**Films with (100) faces: calculated density of states near the Fermi level, surface energy and work function**

For 7 films with (100) faces, the density of states near the Fermi level, surface energy and work function given below were obtained from PBEsol calculations performed with Quantum ESPRESSO 7.5.

| crystal | crystal structure | film | DOS within 0.2 eV of the Fermi level (states/eV per atom) | surface energy (J/m²) | work function (eV) |
|---|---|---|---|---|---|
| RbMnTe2(100) | I-4m2 | 6.5 Å | 0.351 | 0.408 | 3.84 |
| NbWO4(100) | P-42_1m | 4.9 Å | 0.451 | 1.541 | 4.59 |
| TiNiSiGe(100) | Pmn2_1 | 3.8 Å | 0.630 | 1.432 | 4.52 |
| CaMn2Ge2(100) | I4/mmm | 5.9 Å | 0.686 | 1.603 | 3.85 |
| RhRu(100) | C2 | 12.6 Å | 1.143 | 3.187 | 4.84 |
| LaScGe(100) | I4/mmm | 8.6 Å | 1.506 | 1.227 | 3.01 |
| Ni5Pt(100) | C2/m | 6.1 Å | 1.835 | 2.479 | 5.20 |

In general, a larger work function is accompanied by a higher surface energy. An exception is RbMnTe2(100): its work function (3.84 eV) is larger than that of LaScGe(100) (3.01 eV), yet its surface energy (0.408 J/m²) is lower than that of LaScGe(100) (1.227 J/m²). For RbMnTe2(100) and CaMn2Ge2(100), the work function is almost equal (3.84 eV and 3.85 eV), but the surface energy is 0.408 J/m² and 1.603 J/m², respectively. Among the crystals considered, RhRu(100) has the highest surface energy (3.187 J/m²) and RbMnTe2(100) the lowest (0.408 J/m²).